**Computed values for point defects in crystals that contain phosphorus: gap between filled and empty levels and maximum atomic spin moment**

Here is what I got for 16 point defects in crystals that contain phosphorus. The table lists their gap between filled and empty levels and maximum atomic spin moment, all calculated with r2SCAN in VASP.

<table>
<tr><th>crystal</th><th>crystal structure</th><th>defect</th><th>gap between filled and empty levels (eV)</th><th>max. spin moment of an atom (μB)</th></tr>
<tr><td>CuAgPO4</td><td>P2_1/c</td><td>Ag-on-P antisite, cell of 28 atoms</td><td>0.000</td><td>0.01</td></tr>
<tr><td>BP</td><td>–</td><td>S-doped, sheet, cell of 32 atoms</td><td>0.000</td><td>0.07</td></tr>
<tr><td>K4CdP2</td><td>R-3m</td><td>K vacancy (10-fold site), cell of 27 atoms</td><td>0.000</td><td>0.07</td></tr>
<tr><td>Al4AsP3</td><td>Amm2</td><td>P vacancy (site 2 of 2), cell of 31 atoms</td><td>0.445</td><td>0.08</td></tr>
<tr><td>In6As5P</td><td>P3m1</td><td>As vacancy (site 2 of 5), cell of 35 atoms</td><td>0.000</td><td>0.10</td></tr>
<tr><td>Al2In2AsP3</td><td>R3m</td><td>Al vacancy (next to 3 As and 1 P), cell of 31 atoms</td><td>0.000</td><td>0.15</td></tr>
<tr><td>AlInAsP</td><td>P3m1</td><td>Al-on-P antisite (next to 3 Al and 1 In), cell of 36 atoms</td><td>0.000</td><td>0.16</td></tr>
<tr><td>CdP2</td><td>Pna2_1</td><td>Cd vacancy, cell of 23 atoms</td><td>0.000</td><td>0.20</td></tr>
<tr><td>HgP4</td><td>P2_1/c</td><td>P-on-Hg antisite, cell of 40 atoms</td><td>0.332</td><td>0.22</td></tr>
<tr><td>GaP</td><td>zinc blende</td><td>6.25% Se</td><td>0.407</td><td>0.25</td></tr>
<tr><td>SnPS3</td><td>Pc</td><td>S-on-P antisite (site 2 of 2), cell of 40 atoms</td><td>0.657</td><td>0.34</td></tr>
<tr><td>Cu2WP2Cl2</td><td>–</td><td>Cl vacancy, sheet, cell of 27 atoms</td><td>0.255</td><td>0.51</td></tr>
<tr><td>FeP2</td><td>Pnnm</td><td>P-on-Fe antisite, cell of 24 atoms</td><td>0.000</td><td>0.66</td></tr>
<tr><td>Li6PBrO5</td><td>F-43m</td><td>P vacancy, cell of 51 atoms</td><td>0.000</td><td>1.03</td></tr>
<tr><td>FePS</td><td>P2_1/c</td><td>12.5% Si</td><td>0.253</td><td>1.15</td></tr>
<tr><td>TaVP2</td><td>C2</td><td>16.7% Fe</td><td>0.000</td><td>2.75</td></tr>
</table>

TaVP2 with 16.7% Fe has the largest maximum atomic spin moment in the table at 2.75 μB, and the Ag-on-P antisite in CuAgPO4 has the smallest maximum atomic spin moment at 0.01 μB. In this set, the maximum atomic spin moment and the gap between filled and empty levels don't seem to be connected in any obvious way.